## Table of formation energy and minimum optical phonon frequency for crystals of space group R-3

Using the unnamed code at the PBEsol level, we calculated the formation energy and minimum optical phonon frequency of 7 crystals of space group R-3. The results are tabulated below.

| crystal | formation energy (eV/atom) | min. optical phonon at Γ (cm⁻¹) |
|---|---|---|
| PdSnH6 | 0.156 | -67 |
| Ta6Nb | 0.004 | 86 |
| PdSnCl6 | -0.699 | 78 |
| NbGaCl6 | -1.171 | 37 |
| Li2NbVO6 | -2.425 | -332 |
| La2TiPbO6 | -2.851 | 77 |
| La2TiInO6 | -2.881 | 55 |

At 0.156 eV/atom, the formation energy of PdSnH6 is the highest in the set. At the other end, La2TiInO6 has a formation energy of -2.881 eV/atom. Sorting by minimum optical phonon frequency does not bring the formation energy into any recognisable order. For PdSnCl6, the minimum optical phonon frequency is 78 cm⁻¹ and the formation energy -0.699 eV/atom. For La2TiPbO6, the figures are 77 cm⁻¹ and -2.851 eV/atom, so a similar minimum optical phonon frequency comes with a clearly different formation energy. A negative value in the table denotes an imaginary frequency, which indicates that the structure is not stable in this form.